# Calculated formation energy and mean nearest-neighbour distance of crystals that contain indium

We calculate the formation energy and mean nearest-neighbour distance of 9 crystals that contain indium with PBE+D3(BJ), using GPAW, and collect the results in the table below. The column with the mean atomic mass follows from the formula and does not depend on the calculations.

| crystal | mean atomic mass (u) | formation energy (eV/atom) | mean nearest-neighbour distance (Å) |
|---|---|---|---|
| InCuP2Se6 (P-31c) | 71 | −0.19 | 2.3152 |
| GaInS2 (P-6m2) | 62 | −0.65 | 2.4449 |
| Ga2In2SeS3 (P3m1) | 68 | −0.60 | 2.4782 |
| In2SeS (Cm) | 85 | −0.54 | 2.5765 |
| In2S3 (R-3m) | 65 | −0.67 | 2.5791 |
| In2TeSe (Cm) | 109 | −0.37 | 2.7177 |
| GaInSb2Te2Se4 (Cm) | 100 | −0.29 | 2.7905 |
| In3Sb3Te8Se (Cm) | 121 | −0.21 | 2.9229 |
| In2Te3 (R-3m) | 122 | −0.25 | 2.9417 |

As the formation energy rises, the mean atomic mass tends to rise too. Compare InCuP2Se6 and In2TeSe: the formation energy is −0.19 eV/atom for InCuP2Se6 and −0.37 eV/atom for In2TeSe, while the mean atomic mass is 71 u and 109 u. So InCuP2Se6 has the higher formation energy but a lower mean atomic mass. The formation energy is highest for InCuP2Se6, at −0.19 eV/atom, and lowest for In2S3, at −0.67 eV/atom.